Calculated distance to the site's neighbours, maximum gap near the Fermi level and change in volume per atom for selenium-doped crystals

Below are the distance to the site's neighbours, maximum gap near the Fermi level and change in volume per atom of 11 selenium-doped crystals. The calculations used HSE06 as implemented in the unnamed code.

```
crystal,crystal structure,defect,mean distance to neighbours (Å),max. gap near the Fermi level (eV),change in volume (%)
Li2O,Pnma,"Se-doped, cell of 48 atoms",2.341,6.50,7.9
Sr2TaAlO6,Fm-3m,"Se-doped, cell of 40 atoms",2.415,4.62,7.3
MgSiN2,Pna2_1,"Se-doped, cell of 32 atoms",2.308,3.15,5.4
Ba2In2O5,Ima2,"Se-doped, cell of 36 atoms",2.518,1.98,4.6
Sr3Ti2O7,I4/mmm,"Se-doped, cell of 48 atoms",2.410,2.68,4.0
Sr2Hf3O8,C2/m,"Se-doped, cell of 26 atoms",2.634,4.77,3.8
Sc2Ge2O7,C2/m,"Se-doped, cell of 33 atoms",2.213,4.72,2.5
ZnS,P6_3mc,"Se-doped, cell of 36 atoms",2.643,2.23,1.9
CdGeP2,I-42d,"Se-doped, cell of 32 atoms",2.509,0.90,1.6
Ta2O5,Cmmm,"Se-doped, cell of 42 atoms",2.566,2.48,0.3
InN,wurtzite,"Se-doped, cell of 48 atoms",2.069,0.58,0.2
```

In this table the distance to the site's neighbours and the change in volume per atom show no clear relation. The distance to the site's neighbours hardly separates Se-doped Sr2TaAlO6 (2.415 Å) from Se-doped Sr3Ti2O7 (2.410 Å). Their changes in volume per atom, 7.3 % and 4.0 %, are clearly apart. The distance to the site's neighbours ranges from 2.069 Å for Se-doped InN to 2.643 Å for Se-doped ZnS.